A table of densities of states near the Fermi level for crystals that contain zinc

The table below lists the densities of states near the Fermi level of 6 crystals that contain zinc, calculated with rev-vdW-DF2 in VASP. Before these calculations, the structures had been relaxed with a different method, r2SCAN+rVV10. The formula alone determines the mean atomic mass, so that column is not a result of the calculations.

\begin{tabular}{lrr}
\hline
crystal & DOS within 0.2 eV of the Fermi level (states/eV per atom) & mean atomic mass (u) \\
\hline
ZnSi4PbN2 (P-6m2) & 0.413 & 51.6 \\
ZnCuO2 (P4mm) & 0.216 & 40.2 \\
ZnGe4PbN2 (P-6m2) & 0.389 & 73.9 \\
ZnCdO2 (P4/mmm) & 0.078 & 52.4 \\
ZnSn4PbN2 (P-6m2) & 0.320 & 96.9 \\
Ti4ZnPbN2 (P-6m2) & 0.623 & 61.5 \\
\hline
\end{tabular}

Sorting by mean atomic mass does not sort the crystals by density of states near the Fermi level in any clear way, so the two seem unrelated in this table. Compare ZnSi4PbN2 and ZnCdO2: the mean atomic mass is almost equal (51.6 u against 52.4 u), while the density of states near the Fermi level is 0.413 states/eV per atom against 0.078 states/eV per atom. A series in which one element moves down its group shows the density of states near the Fermi level decreasing at every step: ZnSi4PbN2 0.413 states/eV per atom, ZnGe4PbN2 0.389 states/eV per atom, ZnSn4PbN2 0.320 states/eV per atom.